Fermi velocity and density of crystals of space group P-6m2 that contain copper

The following Fermi velocity and density values were obtained from SIESTA calculations with LDA. The set comprised 8 crystals of space group P-6m2 that contain copper.

\begin{tabular}{lrr}
\hline
crystal & mean Fermi velocity (×10⁵ m/s) & density (g/cm³) \\
\hline
Co2CuAg & 2.9 & 10.089 \\
Al2CuAg & 8.2 & 6.547 \\
NiCu3 & 5.5 & 9.791 \\
In2CuAg & 10.1 & 9.289 \\
MgCuO2 & 3.1 & 4.720 \\
CuRu3 & 5.3 & 11.873 \\
CuSiN2 & 5.8 & 4.834 \\
CuAgN & 5.4 & 7.975 \\
\hline
\end{tabular}

Across these crystals, the density gave no useful indication of the Fermi velocity.